### Calculated band gap and density of crystals of space group C2/m

Below are 12 crystals of space group C2/m with their band gap and density. All values were calculated with PBE using VASP 6.6.1.

\begin{tabular}{lrr}
\hline
crystal & band gap (eV) & density (g/cm³) \\
\hline
MgAg & 0.00 & 5.84 \\
MgAg2 & 0.00 & 7.22 \\
HfTi3C4 & 0.00 & 7.11 \\
Li2Pd2PtSN8 & 0.00 & 6.15 \\
Zr2HfTiS8 & 0.15 & 4.04 \\
Na2CoSnO4 & 0.34 & 5.06 \\
Ag2CO3 & 0.43 & 5.44 \\
Y3AlN4 & 0.52 & 5.44 \\
Sr2SnPbO6 & 0.85 & 6.78 \\
Y2InN3 & 1.60 & 6.52 \\
Ca2ZrTeO6 & 1.92 & 4.72 \\
Zr3Hf2O10 & 3.41 & 7.92 \\
\hline
\end{tabular}

Knowing the density of a crystal in this table says little about its band gap. Averaged over the 3 crystals that contain zirconium, the band gap is 1.83 eV. For the remaining crystals it is 0.42 eV.